## Crystals that contain selenium: densities of states near the Fermi level

We calculated densities of states near the Fermi level for 15 crystals that contain selenium with r2SCAN+rVV10, running VASP 6.6.1. The values follow. The structures used here had been relaxed with rVV10. The mean atomic masses are fixed by the formulas and were not calculated.

| crystal | structure | mean atomic mass (u) | DOS within 0.2 eV of the Fermi level (states/eV per atom) |
|---|---|---|---|
| SnPbTeSe2 | R3m | 122.29 | 0.33 |
| PtSe2 | CdI2 type | 117.67 | 0.17 |
| IrOsSe4 | P2/m | 116.39 | 0.94 |
| PtWSe4 | P2/m | 115.80 | 0.52 |
| TaSe2 | CdI2 type | 112.96 | 0.53 |
| HgGeSe2 | P-6m2 | 107.79 | 0.31 |
| PtMoSe4 | P2/m | 101.15 | 0.59 |
| NbPtSe4 | P2/m | 100.64 | 0.60 |
| NbWSe4 | P-6m2 | 98.77 | 0.46 |
| WMoSe6 | Amm2 | 94.20 | 0.46 |
| NbSbSe4 | P-6m2 | 88.43 | 0.78 |
| CdGeSe2 | P-6m2 | 85.75 | 0.48 |
| GeSe2 | CdI2 type | 76.86 | 0.20 |
| GeSe | NiAs type | 75.80 | 0.10 |
| CrSe2 | P-3m1 | 69.98 | 0.50 |

The density of states near the Fermi level is highest for IrOsSe4 and lowest for GeSe. In these data, density of states near the Fermi level does not follow mean atomic mass in any clear way. The density of states near the Fermi level averages 0.27 states/eV per atom among the 4 crystals that contain germanium and 0.53 states/eV per atom among the rest.